A comparison of defect formation energy, outward shift of the neighbours and maximum shift of a host atom among point defects in crystals that contain titanium

The defect formation energy, outward shift of the neighbours and maximum shift of a host atom shown below for 9 point defects in crystals that contain titanium were calculated with r2SCAN, with every run done in VASP.

| crystal | crystal structure | defect | defect formation energy (eV) | mean outward shift of neighbours (Å) | max. shift of a host atom (Å) |
|---|---|---|---|---|---|
| TiGeO4 | P-42_1m | Ge vacancy, cell of 23 atoms | 11.205 | 0.17 | 0.57 |
| BaTiO3 | Amm2 | O vacancy (next to 2 Ti), cell of 29 atoms | 5.975 | 0.09 | 0.12 |
| SrTiO3 | cubic perovskite | Sr vacancy, cell of 39 atoms | 9.584 | 0.08 | 0.08 |
| TiNbC2 | R-3m | Nb vacancy, cell of 27 atoms | 6.201 | 0.07 | 0.08 |
| HfTi4Pb5O15 | Cm | Pb vacancy (site 4 of 5), cell of 24 atoms | 5.425 | 0.07 | 0.21 |
| TiW | CsCl type | Ti-on-W antisite, cell of 32 atoms | −0.045 | 0.04 | 0.04 |
| TiNbAlC | P-3m1 | Al vacancy, cell of 31 atoms | 3.293 | 0.00 | 0.09 |
| Ti3Al | P6_3/mmc | Al-on-Ti antisite, cell of 24 atoms | −0.641 | 0.00 | 0.06 |
| Ti3IrSi4 | Pm | Ti vacancy (site 2 of 3), cell of 31 atoms | 1.560 | −0.11 | 0.16 |

The Ge vacancy in TiGeO4 has the highest defect formation energy in the set, at 11.205 eV, while the lowest defect formation energy belongs to the Al-on-Ti antisite in Ti3Al, at −0.641 eV. In this set, a higher defect formation energy generally comes with a larger outward shift of the neighbours, although the relation is not strict. The rule does not hold for every pair. Although the Al vacancy in TiNbAlC has the higher defect formation energy (3.293 eV, compared with −0.045 eV for the Ti-on-W antisite in TiW), its outward shift of the neighbours of 0.00 Å is smaller than the 0.04 Å of the Ti-on-W antisite in TiW.

All defects considered here are neutral. Their energies refer to exchanging atoms with the pure elements.